### Crystals of four elements, onset of strong absorption, refractive index at 193 nm and reflectance at 589 nm

The onset of strong absorption, refractive index at 193 nm and reflectance at 589 nm in this table come from mBJ calculations in VASP 6.6.1 and cover 11 crystals of four elements. Structure relaxation was done earlier with r2SCAN, and I kept those structures here.

```
crystal     structure  onset of absorption above 10 per μm (eV)  refractive index at 193 nm  reflectance at 589 nm (%)
MgAg2GeSe4        I-4                                       2.2                         2.5                      24.96
Ga2TeSeS           Cc                                       3.1                         2.1                      20.44
AlGa4In3P8         Pm                                       3.2                         1.7                      26.46
CaAg2SiS4        I222                                       3.3                         2.2                      17.40
CaAu2SiS4        I222                                       3.5                         2.3                      18.10
Al2TeSeS           Cc                                       3.5                         2.3                      17.67
AlGa4In3N8         Pm                                       3.6                         2.4                      17.52
Ba2ZrTiO6      P4/mmm                                       3.7                         2.4                      15.29
YScC3N6            Cm                                       3.9                         1.8                      14.60
LuScC3N6           Cm                                       3.9                         2.1                      14.48
Y2TaNbO8           P2                                       5.1                         2.6                      12.36
```

- Of all entries, Y2TaNbO8 has the highest onset of strong absorption, at 5.1 eV, and MgAg2GeSe4 has the lowest, at 2.2 eV.
- Sorting by reflectance at 589 nm puts the crystals roughly, but not exactly, in order of falling onset of strong absorption.
- One case against the trend: for CaAu2SiS4 the reflectance at 589 nm is 18.10 % and the onset of strong absorption is 3.5 eV, for CaAg2SiS4 the reflectance at 589 nm is 17.40 % and the onset of strong absorption is 3.3 eV. The higher reflectance at 589 nm here comes with the higher onset of strong absorption.
- The 3 crystals that contain selenium have a mean onset of strong absorption of 2.9 eV. The others average 3.8 eV.